The table lists the gap between filled and empty levels and defect formation energy of 8 point defects in crystals that contain tellurium, calculated with PBE in GPAW 26.7.0.

| crystal | crystal structure | defect | gap between filled and empty levels (eV) | defect formation energy (eV) |
|---|---|---|---|---|
| GaGeTe | – | Te-on-Ge antisite, sheet, cell of 24 atoms | 0.0 | 1.3 |
| TeSe5 | P1 | Se-on-Te antisite, cell of 30 atoms | 0.7 | 0.0 |
| Sb2As2Te3Se3 | – | Sb vacancy (next to 3 Se and 2 Te), sheet, cell of 29 atoms | 0.0 | 1.2 |
| Mg4TeSe3 | R3m | Se vacancy (site 2 of 3), −3% biaxial strain in the (0001) plane, cell of 31 atoms | 1.3 | 4.0 |
| Sb4Te5Se | Cm | Te vacancy (site 5 of 5), cell of 29 atoms | 0.3 | 1.4 |
| Zn2TeS | R3m | Zn-on-Te antisite, cell of 28 atoms | 0.3 | 2.7 |
| SrLi3GaTe4 | P-43m | Ga-on-Te antisite, cell of 36 atoms | 0.0 | 2.2 |
| Mg2Zn2HgTe5 | R3m | Mg interstitial, cell of 31 atoms | 0.4 | 0.6 |

In these data, the gap between filled and empty levels gives no clear indication of the defect formation energy. The 4 crystals that contain selenium have a mean gap between filled and empty levels of 0.6 eV, the others one of 0.2 eV.

The defect energies refer to neutral defects and to exchange of atoms with the pure elements.